### Table of band gaps for crystals that contain oxygen

Calculations with r2SCAN+rVV10 in the unnamed code give the band gaps of the 11 crystals that contain oxygen listed below. No calculation enters the mean atomic mass, which is fixed by the formula of each crystal.

| crystal | structure | mean atomic mass (u) | band gap (eV) |
|---|---|---|---|
| Cs2O | R-3m | 94 | 1.6 |
| SnO | Cmce | 67 | 1.6 |
| Ti2O | CdI2 type | 37 | 0.0 |
| Ti2O3 | P2_1/m | 29 | 0.3 |
| ScOF | P4/nmm | 27 | 4.9 |
| TiO2 | Pbcn | 27 | 3.1 |
| TiO2 | P4_2/mnm | 27 | 2.2 |
| TiO2 | C2/m | 27 | 3.2 |
| Al2O3 | Cmc2_1 | 20 | 4.9 |
| LiAlO2 | R-3m | 16 | 7.5 |
| Li2O | P-3m1 | 10 | 2.4 |

Crystals with a higher mean atomic mass mostly have a smaller band gap. The tendency does not hold for ScOF and Li2O. The mean atomic mass of ScOF is higher (27 u against 10 u), but its band gap is larger (4.9 eV against 2.4 eV).